Below are 6 crystals that contain tin with their elastic constant C11, Debye temperature and estimated Vickers hardness, as calculated using UPET with PET-MAD-S 1.6+D3(BJ).

| crystal | structure | C11 (GPa) | elastic Debye temperature (K) | estimated Vickers hardness (GPa) |
|---|---|---|---|---|
| Sn3N4 | Fd-3m | 282 | 523.91 | 16 |
| Si3Sn3N8 | P-6 | 210 | 515.91 | 10 |
| SnC | zinc blende | 206 | 465.19 | 13 |
| Sn3N4 | P31c | 185 | 366.52 | 7 |
| Si2Ge2SnC | P3m1 | 170 | 418.36 | 8 |
| Sn3N4 | P6_3/m | 146 | 297.85 | 5 |

Crystals with a higher estimated Vickers hardness mostly have a higher Debye temperature as well, though not in every case. Compare SnC with Si3Sn3N8. The estimated Vickers hardness of SnC is higher (13 GPa against 10 GPa), yet its Debye temperature (465.19 K) is lower than that of Si3Sn3N8 (515.91 K). Of all entries, Sn3N4 (Fd-3m) has the highest estimated Vickers hardness at 16 GPa, while Sn3N4 (P6_3/m) has the lowest at 5 GPa.